A table of point defects in crystals that contain germanium with their maximum atomic spin moment and maximum gap near the Fermi level

Here are 11 point defects in crystals that contain germanium. For each one the table gives the maximum atomic spin moment and maximum gap near the Fermi level. These are calculated values, from PBEsol runs in CP2K. Before these calculations, each crystal structure had been relaxed with r2SCAN.

```
crystal     crystal structure                                            defect  max. spin moment of an atom (μB)  max. gap near the Fermi level (eV)
TlGeI3                   Cmcm  Ge-on-I antisite (site 2 of 2), cell of 30 atoms                              0.41                                0.78
CaGe2O5                  Pbam                         B-doped, cell of 32 atoms                              0.48                                1.20
Si2Ge3SnN8                 Pm                         C-doped, cell of 28 atoms                              0.81                                1.52
TiGeO4                P-42_1m                      Ge vacancy, cell of 23 atoms                              0.94                                1.54
Si5GeN8                    Cc         N vacancy (site 4 of 8), cell of 27 atoms                              0.47                                1.83
SiGe3O8                    C2        Ge vacancy (site 2 of 2), cell of 23 atoms                              0.98                                1.93
GeO2                 P4_12_12                        In-doped, cell of 24 atoms                              0.50                                2.25
Si3Ge3N8                   Cc        Ge vacancy (site 1 of 3), cell of 27 atoms                              0.97                                2.53
Si2GeSnO8                  P1                         B-doped, cell of 24 atoms                              0.49                                2.71
ScGaSiGeO7                 P1                         B-doped, cell of 44 atoms                              0.56                                3.11
Ba2ZnGe2O7            P-42_1m                      Ba vacancy, cell of 23 atoms                              0.26                                3.13
```

Knowing the maximum gap near the Fermi level of a crystal here does not help to guess its maximum atomic spin moment. With 3.11 eV and 3.13 eV, B-doped ScGaSiGeO7 and the Ba vacancy in Ba2ZnGe2O7 are nearly level in maximum gap near the Fermi level. In maximum atomic spin moment they differ clearly: 0.56 μB against 0.26 μB. The maximum gap near the Fermi level ranges from 0.78 eV for the Ge-on-I antisite in TlGeI3 to 3.13 eV for the Ba vacancy in Ba2ZnGe2O7.